The mean nearest-neighbour distance and density of crystals of three elements

The table below gives the mean nearest-neighbour distance and density of 9 crystals of three elements, calculated with PET-OMat-S in UPET. Unlike the other columns, the mean atomic mass needs no calculation, since the formula alone fixes it.

\begin{tabular}{lrrrr}
\hline
crystal & structure & mean nearest-neighbour distance (Å) & density (g/cm³) & mean atomic mass (u) \\
\hline
LaCuGe & P6\_3/mmc & 2.75 & 6.908 & 92 \\
LaRh2As2 & P4/nmm & 2.65 & 8.706 & 99 \\
In2AsP & P2\_13 & 2.60 & 5.455 & 84 \\
LaNi3Cu2 & P6/mmm & 2.54 & 8.297 & 74 \\
Lu2Co3Si5 & Ibam & 2.37 & 7.703 & 67 \\
GaBAs2 & P3m1 & 2.22 & 5.141 & 58 \\
CrGaO3 & R32 & 1.98 & 5.525 & 34 \\
Al3InN4 & Cm & 1.93 & 4.399 & 31 \\
WPN & P3m1 & 1.85 & 10.133 & 76 \\
\hline
\end{tabular}

If we sort the table by mean nearest-neighbour distance, LaCuGe comes out on top with 2.75 Å and WPN at the bottom with 1.85 Å. A larger mean nearest-neighbour distance usually goes with a higher mean atomic mass in this table. This is a tendency, and it has exceptions. GaBAs2 and WPN run against this: GaBAs2 has the larger mean nearest-neighbour distance (2.22 Å against 1.85 Å), yet its mean atomic mass is lower (58 u against 76 u).